Values of substitution energy and density of states near the Fermi level for point defects in crystals that contain palladium

For each of 9 point defects in crystals that contain palladium, the table gives the substitution energy and density of states near the Fermi level as calculated with PBE in GPAW.

```
crystal	crystal structure	defect	substitution energy (eV)	DOS within 0.4 eV of the Fermi level (states/eV per atom)
SrZrGa4Pd4	P4mm	Ag-doped, cell of 30 atoms	1.04	0.584
PdSbTe	P2_13	Co-doped, cell of 24 atoms	0.62	0.477
PdS2	Pa-3	Cl-doped, cell of 24 atoms	0.44	0.598
LiGa2Pd	Heusler	Ge-doped, cell of 32 atoms	0.42	0.266
PdSe2	Pa-3	S-doped, cell of 24 atoms	0.18	0.578
Cu3Pd	Cu3Au type	Zn-doped, cell of 32 atoms	-0.02	0.318
LiMgHgPd	F-43m	Au-doped, cell of 32 atoms	-0.27	0.343
Al3Pd4Ge	R3	Si-doped, cell of 32 atoms	-0.28	0.219
FePd	R-3m	Pt-doped, cell of 32 atoms	-0.70	0.953
```

No trend linking substitution energy to density of states near the Fermi level is evident in the data. Pt-doped FePd has the highest density of states near the Fermi level in the table, 0.953 states/eV per atom. The lowest is that of Si-doped Al3Pd4Ge, 0.219 states/eV per atom. Energies are for neutral defects. Atoms removed or added are exchanged with the pure elements.